### Calculated distance to the site's neighbours and change in volume per atom of tantalum-doped crystals

All distance to the site's neighbours and change in volume per atom values in the following table come from EAM calculations in LAMMPS 22 Jul 2025. The table covers 9 tantalum-doped crystals.

```
crystal	crystal structure	defect	mean distance to neighbours (Å)	change in volume (%)
ZrCu4Ag	F-43m	Ta-doped, cell of 24 atoms	2.8718	-0.528
W	bcc	Ta-doped, cell of 32 atoms	2.7439	0.327
Cu	fcc	Ta-doped, cell of 27 atoms	2.5881	1.066
WMo2	CdI2 type	Ta-doped, cell of 27 atoms	2.7415	0.300
WMo	C2/m	Ta-doped, cell of 24 atoms	2.7429	0.386
Ni	fcc	Ta-doped, cell of 27 atoms	2.5297	1.503
TiMo3	Pm-3n	Ta-doped, cell of 32 atoms	2.9591	0.338
ZrMo2	cubic Laves	Ta-doped, cell of 24 atoms	3.1522	-0.567
W7Mo	C2/m	Ta-doped, cell of 24 atoms	2.7468	0.421
```

Crystals with a larger distance to the site's neighbours mostly have a smaller change in volume per atom. Compare Ta-doped W7Mo with Ta-doped WMo2: with distance to the site's neighbours values of 2.7468 Å and 2.7415 Å, the distance to the site's neighbours of Ta-doped W7Mo is larger. Its change in volume per atom, however, is larger, at 0.421 % against 0.300 %. No crystal in the table has a change in volume per atom above that of Ta-doped Ni (1.503 %) or below that of Ta-doped ZrMo2 (−0.567 %).